# Crystals of space group P-62m: calculated density of states near the Fermi level and formation energy

For 13 crystals of space group P-62m, the density of states near the Fermi level and formation energy given below were obtained from r2SCAN calculations performed in the unnamed code. The column for mean atomic mass is derived from the formula and does not depend on the calculations.

| crystal | mean atomic mass (u) | DOS within 0.2 eV of the Fermi level (states/eV per atom) | formation energy (eV/atom) |
|---|---|---|---|
| Zr3Al3PdRh2 | 74.1 | 0.5 | -0.9003 |
| Ti5Nb | 55.4 | 1.4 | 0.0585 |
| HfAgSn | 135.0 | 0.8 | -0.0791 |
| Ti5Ta | 70.0 | 1.4 | 0.0582 |
| Sc3Al3Ga2Ru | 50.7 | 0.5 | -0.7388 |
| ZrO | 53.6 | 0.0 | -2.9129 |
| HfMoSi | 100.8 | 1.0 | -0.6572 |
| HfIrSi | 132.9 | 0.4 | -1.1285 |
| HfReSi | 130.9 | 0.2 | -0.8394 |
| PdIrSi | 108.9 | 0.6 | -0.5534 |
| Ti5V | 48.4 | 1.4 | 0.0770 |
| ZrPdSi | 75.2 | 0.4 | -0.9988 |
| ScIrSb | 119.6 | 0.5 | -0.8380 |

The lowest formation energy in the table is that of ZrO (-2.9129 eV/atom), and the highest formation energy is that of Ti5V (0.0770 eV/atom). The data show a tendency for the formation energy to be higher in crystals whose density of states near the Fermi level is higher. HfIrSi and HfReSi run counter to this trend. The density of states near the Fermi level is 0.4 states/eV per atom for HfIrSi and 0.2 states/eV per atom for HfReSi, whereas the formation energy is -1.1285 eV/atom and -0.8394 eV/atom, so that the formation energy of HfIrSi is lower despite its higher density of states near the Fermi level. For Ti5V 0.0770 eV/atom, Ti5Nb 0.0585 eV/atom, Ti5Ta 0.0582 eV/atom, which differ only in one element taken down a group, the formation energy falls steadily. The 3 crystals that contain zirconium have a mean formation energy of -1.6040 eV/atom, the others one of -0.4641 eV/atom.